Table of density, lattice parameter a and formation energy, calculated with vdW-DF-cx in VASP, covering 6 crystals of space group F-43m.

```
crystal,density (g/cm³),a (Å),formation energy (eV/atom)
MnCoRuSi,8.548,5.74,-0.39
InCu4Sn,8.976,7.12,-0.01
Cu4AgSn,9.434,6.97,0.01
Cu4PdSn,9.742,6.89,-0.09
Cu4AuSn,11.183,6.97,-0.01
MnCoIrSi,11.318,5.81,-0.41
```

Range of lattice parameter a: from 5.74 Å for MnCoRuSi up to 7.12 Å for InCu4Sn. Where the lattice parameter a is larger, the formation energy tends to be higher as well. Against the trend, InCu4Sn has a formation energy of -0.01 eV/atom, lower than the 0.01 eV/atom of Cu4AgSn, even though its lattice parameter a of 7.12 Å is larger than the 6.97 Å of Cu4AgSn.